### Computed defect formation energy and maximum shift of a host atom of point defects in crystals that contain boron

The table lists 6 point defects in crystals that contain boron together with their defect formation energy and maximum shift of a host atom, calculated with PBEsol in the unnamed plane-wave code.

| crystal | crystal structure | defect | defect formation energy (eV) | max. shift of a host atom (Å) |
|---|---|---|---|---|
| Ga2InB2Sb5 | R3m | Sb-on-B antisite (site 2 of 2), cell of 30 atoms | -0.6 | 0.55 |
| NaMgBO3 | C2/c | Mg-on-Na antisite, cell of 36 atoms | 2.1 | 0.33 |
| Al3B2AsP4 | R3m | B-on-Al antisite (site 3 of 3), cell of 40 atoms | 0.6 | 0.30 |
| B6PN5 | P31m | B vacancy (next to 3 N), cell of 35 atoms | 3.8 | 0.42 |
| NaPt3B | P6/mmm | H interstitial, cell of 31 atoms | 0.0 | 0.10 |
| B4C | R-3m | B vacancy (next to 6 B), cell of 59 atoms | 5.3 | 0.17 |

The largest maximum shift of a host atom in the table belongs to the Sb-on-B antisite in Ga2InB2Sb5, with 0.55 Å, and the smallest to the H interstitial in NaPt3B, with 0.10 Å. The defect formation energy gives no reliable indication of the maximum shift of a host atom in this set. Only neutral defects are treated, and the pure elements serve as the source and sink of the exchanged atoms.